## Table of surface energy and mean nearest-neighbour distance for films with (100) faces

Listed here are surface energy and mean nearest-neighbour distance for 16 films with (100) faces. They were obtained from calculations with LAMMPS 22 Jul 2025 at the EAM level.

| crystal | crystal structure | film | surface energy (J/m²) | mean nearest-neighbour distance (Å) |
|---|---|---|---|---|
| Ag8Au(100) | I4/mmm | 8.6 Å | 1.053 | 2.8151 |
| TiW(100) | Cmmm | 9.4 Å | 2.252 | 2.7619 |
| TaW(100) | Cmmm | 4.9 Å | 2.650 | 2.7526 |
| TaWMo(100) | Fmm2 | 4.8 Å | 2.617 | 2.7216 |
| WMo(100) | Cmmm | 4.8 Å | 2.762 | 2.7152 |
| Al5Ni(100) | Cmmm | 3.9 Å | 1.134 | 2.5547 |
| Al4Cu3(100) | C2/m | 8.7 Å | 1.217 | 2.5523 |
| AlCu(100) | C2/m | 7.6 Å | 1.368 | 2.5463 |
| Al2Cu(100) | I4/mcm | 6.0 Å | 1.280 | 2.5211 |
| Ta2Ni3(100) | P4/nmm | 6.3 Å | 2.183 | 2.4950 |
| NiCu(100) | C2/m | 13.6 Å | 1.864 | 2.4885 |
| Fe3Ni2Pt(100) | Cmmm | 5.5 Å | 2.104 | 2.4857 |
| FeNi(100) | C2/m | 8.2 Å | 1.546 | 2.4849 |
| TaNi3(100) | Pmmn | 10.6 Å | 2.084 | 2.4804 |
| AlCu3(100) | Pmmn | 8.3 Å | 1.244 | 2.4698 |
| FeCo(100) | Cmmm | 9.9 Å | 2.002 | 2.4373 |

No clear dependence of the mean nearest-neighbour distance on the surface energy can be read from the table. At the upper end of the mean nearest-neighbour distance range is Ag8Au(100) with 2.8151 Å. At the lower end is FeCo(100) with 2.4373 Å.